The table lists maximum gap near the Fermi level, maximum shift of a host atom and outward shift of the neighbours for 11 point defects in crystals that contain sodium. All values were calculated with r2SCAN in VASP.

```
crystal	crystal structure	defect	max. gap near the Fermi level (eV)	max. shift of a host atom (Å)	mean outward shift of neighbours (Å)
NaLaW2O8	I-4	W vacancy (site 1 of 2), cell of 23 atoms	1.29	1.14	-0.4
NaTlO2	R-3m	Na vacancy, cell of 27 atoms	1.07	0.13	0.1
Na3AgS2	Ibam	S vacancy, cell of 23 atoms	1.49	0.40	-0.4
NaSnP	P6_3mc	Na vacancy, cell of 23 atoms	0.91	0.07	0.0
NaYS2	R-3m	Y-on-Na antisite, cell of 28 atoms	2.42	0.11	-0.1
NaCuSe	P4/nmm	Na vacancy, cell of 23 atoms	0.77	0.10	0.0
Na3TaS4	P-43m	Ta vacancy, cell of 31 atoms	1.05	0.47	-0.5
NaNO2	Imm2	O vacancy, cell of 31 atoms	1.61	0.57	-0.6
NaYbS2	R-3m	Yb vacancy, cell of 27 atoms	2.75	0.10	0.1
Na2SeO4	Fddd	O vacancy, cell of 27 atoms	3.68	0.28	-0.2
NaS	P6_3/mmc	S vacancy, cell of 31 atoms	1.82	0.31	-0.3
```

The maximum shift of a host atom spans from 0.07 Å for the Na vacancy in NaSnP to 1.14 Å for the W vacancy in NaLaW2O8. Sorting by outward shift of the neighbours roughly reverses the order by maximum shift of a host atom. The crystals with a larger outward shift of the neighbours mostly show a smaller maximum shift of a host atom. Not every pair fits. For the Na vacancy in NaTlO2, the outward shift of the neighbours is 0.1 Å, larger than the 0.0 Å of the Na vacancy in NaSnP. Its maximum shift of a host atom of 0.13 Å is larger than the 0.07 Å of the Na vacancy in NaSnP. A mean maximum shift of a host atom of 0.53 Å holds for the 4 crystals that contain oxygen. The remaining ones average 0.22 Å.